Films that contain selenium: mean nearest-neighbour distance and surface energy

This table gives mean nearest-neighbour distance and surface energy for 21 films that contain selenium. Calculations done in UPET 0.3.1 at the PET-OMat-S level.

```
crystal            crystal structure    film  mean nearest-neighbour distance (Å)  surface energy (J/m²)
ScSnSe2I(100)                  I-4m2   4.5 Å                                2.639                    0.2
SrSe(110)                  rock salt  19.7 Å                                3.095                    0.7
FeSe2(010)                      Pnnm   8.7 Å                                2.309                    0.8
Cd3SeS2(110)                  Cmc2_1  12.6 Å                                2.553                    0.3
Pb3TeSeS(010)                   Imm2   6.3 Å                                2.850                    0.1
NbPSe(100)                      Immm   6.9 Å                                2.453                    1.1
ZnSe(11-20)                 wurtzite   7.9 Å                                2.425                    0.3
OsSbSe(010)                   P2_1/c   6.3 Å                                2.490                    1.0
Pb6SeS5(010)                    C2/m   6.3 Å                                2.767                    0.6
GaInSe3(11-20)                   R3c   6.8 Å                                2.481                    0.1
LiCrSeS(11-20)                   R3m   3.6 Å                                2.351                    0.5
PdTeSe(010)                     C2/m   5.9 Å                                2.544                    0.5
Mn2SeS(11-20)                   P3m1   4.0 Å                                2.397                    0.3
AlInTl2Se4(100)                I-42m   4.0 Å                                2.701                    0.1
MgCd2Te2Se(11-20)               P3m1   6.8 Å                                2.691                    0.3
Ge2Sn2Te3Se(010)                  Cm  10.8 Å                                2.767                    0.3
BeAg2SnSe4(100)                  I-4   5.9 Å                                2.387                    0.4
CuSe2(100)                      Pnnm   5.1 Å                                2.365                    0.4
SnPbSe2(11-20)                  R-3m   6.4 Å                                2.929                    0.5
GaCuSeS(11-20)                  P3m1   5.9 Å                                2.317                    0.2
PdSe2(010)                      Pa-3   9.4 Å                                2.471                    0.2
```

Checked mean nearest-neighbour distance against surface energy. No clear relation in this set. Mean nearest-neighbour distance is almost equal for NbPSe(100) and ZnSe(11-20), at 2.453 Å and 2.425 Å. But surface energy is 1.1 J/m² for NbPSe(100) and 0.3 J/m² for ZnSe(11-20).